For 13 crystals that contain lead, the volume per atom, Fermi velocity and maximum zone-centre phonon frequency without LO shift were calculated with r2SCAN using VASP 6.6.1, and the results are gathered in the following table. The mean atomic mass listed in the table is not a result of the calculations but follows directly from the chemical formula.

```
crystal	structure	mean atomic mass (u)	volume per atom (Å³)	mean Fermi velocity (×10⁵ m/s)	max. phonon at Γ, no LO shift (cm⁻¹)
PbBi	R-3m	208.09	33.94	13.17	65
MgPb	Pmma	115.75	25.56	12.04	162
AgPb	CsCl type	157.53	23.69	11.81	71
Au3Pb	Fm-3m	199.53	20.43	10.50	88
Cd2Pb	antifluorite	144.01	28.99	10.05	88
PtPb2	fluorite	203.16	25.77	9.18	100
Li3Pb	Fm-3m	57.00	18.74	8.61	338
In2Pb	antifluorite	145.61	32.79	7.62	85
YPb3	Cu3Au type	177.63	28.72	6.39	119
GaSnPbH	P3m1	99.16	21.45	6.35	1354
BaAlPb	P-6m2	123.84	33.80	5.77	278
Fe2PtPb	F-43m	128.49	16.01	5.24	168
Fe3Pb	Fm-3m	93.68	14.69	2.75	222
```

Broadly speaking, the Fermi velocity falls as the maximum zone-centre phonon frequency without LO shift rises in this set, so that crystals with a higher maximum zone-centre phonon frequency without LO shift mostly show a lower Fermi velocity. The comparison between MgPb and In2Pb does not fit this picture. The maximum zone-centre phonon frequency without LO shift of MgPb is 162 cm⁻¹, higher than the 85 cm⁻¹ of In2Pb, but the Fermi velocity of MgPb is higher, at 12.04 ×10⁵ m/s compared with 7.62 ×10⁵ m/s. Another case runs against the trend. Although the maximum zone-centre phonon frequency without LO shift of Li3Pb is higher than that of Fe2PtPb (338 cm⁻¹ versus 168 cm⁻¹), the Fermi velocity of Li3Pb is higher, at 8.61 ×10⁵ m/s compared with 5.24 ×10⁵ m/s. Within this set, PbBi has the highest Fermi velocity, at 13.17 ×10⁵ m/s, whereas Fe3Pb has the lowest Fermi velocity, at 2.75 ×10⁵ m/s.